The table lists the mean nearest-neighbour distance and band gap of 7 crystals that contain indium, calculated with PBE in GPAW.

| crystal | mean nearest-neighbour distance (Å) | band gap (eV) |
|---|---|---|
| In2Ge2O7 (C2/m) | 1.848 | 1.8 |
| La2InAgAu4 (R-3m) | 3.022 | 0.0 |
| ScInO3 (R32) | 2.113 | 2.8 |
| GaInS3 (R32) | 2.511 | 0.2 |
| CuInS2 (P6_3/mmc) | 2.272 | 0.8 |
| InSb (NiAs type) | 3.077 | 0.0 |
| Ga2In2BiAs3 (P3m1) | 2.625 | 0.0 |

Where the band gap is larger, the mean nearest-neighbour distance is usually smaller. Compare ScInO3 with In2Ge2O7: the band gap is 2.8 eV against 1.8 eV, while the mean nearest-neighbour distance is 2.113 Å against 1.848 Å, so ScInO3 has the larger mean nearest-neighbour distance despite the larger band gap.

Band gaps from PBE typically fall short of measured values.